Each of the 14 crystals of space group R3m that contain phosphorus in the table was calculated with PET-OMAD-S in UPET, and the table gives the resulting elastic constant C12, elastic constant C33 and elastic constant C44.

<table>
<tr><th>crystal</th><th>C12 (GPa)</th><th>C33 (GPa)</th><th>C44 (GPa)</th></tr>
<tr><td>Be2Pb2As3P</td><td>35.2</td><td>123</td><td>21.47</td></tr>
<tr><td>In4As3P</td><td>37.1</td><td>104</td><td>22.95</td></tr>
<tr><td>Ga5SbAs2P2</td><td>40.9</td><td>132</td><td>32.18</td></tr>
<tr><td>In5As2P3</td><td>41.9</td><td>111</td><td>24.28</td></tr>
<tr><td>AlGa3SbP3</td><td>45.1</td><td>139</td><td>34.62</td></tr>
<tr><td>Al3In2As3P2</td><td>45.5</td><td>129</td><td>28.24</td></tr>
<tr><td>Al4As3P</td><td>46.3</td><td>137</td><td>32.86</td></tr>
<tr><td>GaInP2</td><td>46.5</td><td>137</td><td>29.93</td></tr>
<tr><td>AlGa4P5</td><td>49.9</td><td>156</td><td>38.90</td></tr>
<tr><td>Al8SbAsP6</td><td>53.2</td><td>146</td><td>32.24</td></tr>
<tr><td>Al8AsP7</td><td>53.3</td><td>154</td><td>37.20</td></tr>
<tr><td>InAuP2</td><td>70.6</td><td>104</td><td>6.77</td></tr>
<tr><td>InBPN</td><td>71.6</td><td>299</td><td>42.89</td></tr>
<tr><td>Al5As2P2N</td><td>76.2</td><td>175</td><td>34.09</td></tr>
</table>

The highest elastic constant C12 in the table belongs to Al5As2P2N (76.2 GPa), the lowest to Be2Pb2As3P (35.2 GPa). On the whole, elastic constant C12 and elastic constant C33 rise together in this table: where the elastic constant C12 is higher, the elastic constant C33 is mostly higher too.

The comparison of InAuP2 with AlGa3SbP3 runs against the tendency: the elastic constant C12 of InAuP2 is higher (70.6 GPa against 45.1 GPa), whereas its elastic constant C33 is lower (104 GPa against 139 GPa). Although the elastic constant C12 of InAuP2 (70.6 GPa) is close to that of InBPN (71.6 GPa), the two differ noticeably in elastic constant C33, with 104 GPa against 299 GPa.